This table contains 10 point defects in crystals that contain oxygen. Their maximum atomic spin moment and maximum gap near the Fermi level were computed in VASP 6.6.1 with PBEsol.

| crystal | crystal structure | defect | max. spin moment of an atom (μB) | max. gap near the Fermi level (eV) |
|---|---|---|---|---|
| LaTaO4 | Cmc2_1 | Hf-doped, cell of 24 atoms | 0.090 | 3.5 |
| TiSiO4 | P2 | Al-doped, cell of 36 atoms | 0.125 | 3.8 |
| SiGeSn2O8 | C2 | Al-doped, cell of 24 atoms | 0.165 | 2.8 |
| LaAlO3 | R-3c | Pb-doped, cell of 40 atoms | 0.177 | 3.9 |
| AlGaO3 | R-3 | Al interstitial, cell of 41 atoms | 0.221 | 2.6 |
| BaSrTi2O6 | Amm2 | N-doped, cell of 30 atoms | 0.458 | 1.0 |
| ZrSiO4 | I4_1/a | 3.12% N | 0.498 | 2.9 |
| HfTiO4 | Pmc2_1 | 12.5% N | 0.515 | 1.4 |
| MgTiB2O6 | R-3 | 25% Cu | 0.639 | 1.6 |
| Al3InO6 | R3 | Er-doped, cell of 40 atoms | 2.877 | 2.0 |

Where the maximum gap near the Fermi level is larger, the maximum atomic spin moment is mostly smaller. This tendency is not followed by Er-doped Al3InO6 and N-doped BaSrTi2O6. Although Er-doped Al3InO6 has the larger maximum gap near the Fermi level (2.0 eV, compared with 1.0 eV for N-doped BaSrTi2O6), its maximum atomic spin moment of 2.877 μB is larger than the 0.458 μB of N-doped BaSrTi2O6. Pb-doped LaAlO3 and Hf-doped LaTaO4 also depart from the tendency. Although a larger maximum gap near the Fermi level is obtained for Pb-doped LaAlO3 (3.9 eV, compared with 3.5 eV for Hf-doped LaTaO4), its maximum atomic spin moment of 0.177 μB is larger than the 0.090 μB found for Hf-doped LaTaO4. The mean maximum atomic spin moment is 1.092 μB for the 3 crystals that contain aluminium and 0.356 μB for all others.